Crystals of space group P-3m1: calculated effective electron mass and minimum direct gap

The effective electron mass and minimum direct gap shown here for 13 crystals of space group P-3m1 were not measured but calculated, with r2SCAN as implemented in VASP.

| crystal | electron mass (mₑ) | minimum direct gap (eV) |
|---|---|---|
| SrCa2Se3 | 0.4 | 3.4 |
| GaAg2BiO4 | 0.4 | 2.0 |
| YIn5N6 | 0.1 | 0.9 |
| Ba2CaZr3O9 | 0.5 | 4.0 |
| Ca2MgO3 | 0.7 | 5.1 |
| GaInAg2O4 | 0.3 | 1.7 |
| SrZn2N2 | 0.1 | 0.9 |
| Na2PdC2 | 0.2 | 1.1 |
| Sr3HfTi2O9 | 0.7 | 2.9 |
| ScAu2BiO4 | 0.5 | 2.2 |
| CsAu3Se2 | 0.4 | 2.5 |
| Cd2HgF6 | 0.4 | 2.5 |
| KIrS2 | 0.5 | 1.7 |

In most cases, a larger effective electron mass was accompanied by a larger minimum direct gap. A comparison of ScAu2BiO4 and SrCa2Se3 gave a contrary result: ScAu2BiO4 had a larger effective electron mass (0.5 mₑ, against 0.4 mₑ for SrCa2Se3), but its minimum direct gap was smaller (2.2 eV, against 3.4 eV). Among the crystals in the table, 3 contain calcium. Their mean minimum direct gap was 4.2 eV, while that of the others was 1.8 eV.